## Bulk modulus and density across a set of crystals of space group Pm

Using UPET with PET-OMat-S, the bulk modulus and density were calculated for 12 crystals of space group Pm, and the results are collected in the table below.

```json
[
  {"crystal": "Ta2PtWSiGe3", "bulk modulus (GPa)": 164, "density (g/cm³)": 12.7},
  {"crystal": "Cd3Pt3SnSb", "bulk modulus (GPa)": 71, "density (g/cm³)": 11.4},
  {"crystal": "Zr2HfNbW4Si8", "bulk modulus (GPa)": 182, "density (g/cm³)": 9.4},
  {"crystal": "CoNi6IrSi4Ge4", "bulk modulus (GPa)": 157, "density (g/cm³)": 7.9},
  {"crystal": "Mn3NiSb3As5", "bulk modulus (GPa)": 117, "density (g/cm³)": 7.5},
  {"crystal": "Cu3TeSe", "bulk modulus (GPa)": 67, "density (g/cm³)": 7.2},
  {"crystal": "Al3In3Co2Ag2", "bulk modulus (GPa)": 85, "density (g/cm³)": 6.9},
  {"crystal": "AlGa3BiAs3", "bulk modulus (GPa)": 51, "density (g/cm³)": 5.3},
  {"crystal": "Cd5TeSe3S", "bulk modulus (GPa)": 43, "density (g/cm³)": 5.2},
  {"crystal": "AlGa4In3Sb8", "bulk modulus (GPa)": 41, "density (g/cm³)": 5.2},
  {"crystal": "Cu6AsPS8", "bulk modulus (GPa)": 73, "density (g/cm³)": 4.3},
  {"crystal": "Al6Sb2As3P", "bulk modulus (GPa)": 62, "density (g/cm³)": 3.6}
]
```

- Ta2PtWSiGe3 has the highest density in the table (12.7 g/cm³), while the lowest density belongs to Al6Sb2As3P (3.6 g/cm³).
- On the whole, the density tends to be higher where the bulk modulus is higher.
- Mn3NiSb3As5 departs from this tendency: its bulk modulus is higher than that of Cd3Pt3SnSb (117 GPa against 71 GPa), yet its density is lower (7.5 g/cm³ against 11.4 g/cm³).
- For the crystals that contain silicon, 3 in total, the mean density is 10.0 g/cm³. For the rest it is 6.3 g/cm³.